## Crystals of space group Cmcm: calculated density, effective electron mass, mean nearest-neighbour distance and band gap

The table below lists the density, effective electron mass, mean nearest-neighbour distance and band gap of 8 crystals of space group Cmcm, calculated with PBEsol in VASP.

```
crystal    density (g/cm³)  electron mass (mₑ)  mean nearest-neighbour distance (Å)  band gap (eV)
ZnSn2O5              6.028                 0.2                               2.0152          0.898
AgBiTeCl2            6.164                 0.3                               2.7790          1.723
LiH2IO               3.419                 0.3                               1.5153          3.692
ZnSi2O5              4.362                 0.4                               1.7385          3.656
SrAgPO4              4.959                 0.4                               1.7922          1.885
AgBF4                4.041                 0.6                               1.5886          2.969
NaBF4                2.533                 0.6                               1.5594          7.975
TaCuO3               6.533                 1.5                               1.8982          1.230
```

NaBF4 has the largest band gap in the set, at 7.975 eV, while the smallest band gap belongs to ZnSn2O5, at 0.898 eV. In this set, a larger band gap generally comes with a lower density, although the relation is not strict. The rule does not hold for every pair. Although AgBiTeCl2 has the larger band gap (1.723 eV, compared with 0.898 eV for ZnSn2O5), its density of 6.164 g/cm³ is higher than the 6.028 g/cm³ of ZnSn2O5. Among the crystals that contain oxygen, 5 in number, the mean band gap is 2.272 eV, against 4.222 eV among the others.

Whether all of these crystals can be made is not something calculations of this kind can answer. Some of them exist only on paper.